**Crystals of the CsCl type: Fermi velocity and net spin moment per atom**

I ran PW91 calculations in FLEUR MaX-R8.1 for 6 crystals of the CsCl type, and the table gives the resulting Fermi velocity and net spin moment per atom. These values refer to structures relaxed beforehand with PBE. The mean atomic mass follows from the formula alone and was not calculated.

```
crystal  mean Fermi velocity (×10⁵ m/s)  net moment per atom (μB)  mean atomic mass (u)
TiCo                               3.41                       0.4                  53.4
TiCu                               3.05                       0.4                  55.7
TiAg                               3.03                       0.5                  77.9
NiPd                               2.89                       0.5                  82.6
FeNi                               2.51                       1.7                  57.3
EuMg                               2.59                       3.6                  88.1
```

The net spin moment per atom and the Fermi velocity broadly move in opposite directions. Crystals with a larger net spin moment per atom mostly have a lower Fermi velocity. Compare EuMg with FeNi. The net spin moment per atom is 3.6 μB for EuMg and 1.7 μB for FeNi, so it is larger for EuMg, yet the Fermi velocity of EuMg, 2.59 ×10⁵ m/s, is higher than the 2.51 ×10⁵ m/s of FeNi.